## Calculated lattice parameter a, bulk modulus and formation energy for crystals of space group P-43m that contain carbon

Lattice parameter a, bulk modulus and formation energy of 6 crystals of space group P-43m that contain carbon, from PET-OMAD-S calculations in UPET 0.3.1.

| crystal | a (Å) | bulk modulus (GPa) | formation energy (eV/atom) |
|---|---|---|---|
| HfTi3C4 | 4.76 | 160.7 | -0.1306 |
| Si3PbC4 | 4.58 | 179.2 | 0.3265 |
| Si3SnC4 | 4.52 | 191.0 | 0.0789 |
| SiGe3C4 | 4.51 | 186.7 | 0.2138 |
| Si3GeC4 | 4.41 | 204.3 | -0.1034 |
| GeC7 | 3.84 | 322.9 | 0.6675 |

Where bulk modulus is higher, lattice parameter a is mostly smaller. An exception is Si3SnC4: its bulk modulus is higher than that of SiGe3C4 (191.0 GPa against 186.7 GPa), yet its lattice parameter a is larger (4.52 Å against 4.51 Å).

Mean bulk modulus: 238.0 GPa for the 3 crystals that contain germanium, 177.0 GPa for the rest. Of all entries, GeC7 has the highest bulk modulus and HfTi3C4 the lowest bulk modulus, with 322.9 GPa and 160.7 GPa. Going down the group in Si3GeC4 204.3 GPa, Si3SnC4 191.0 GPa, Si3PbC4 179.2 GPa, bulk modulus falls at every step.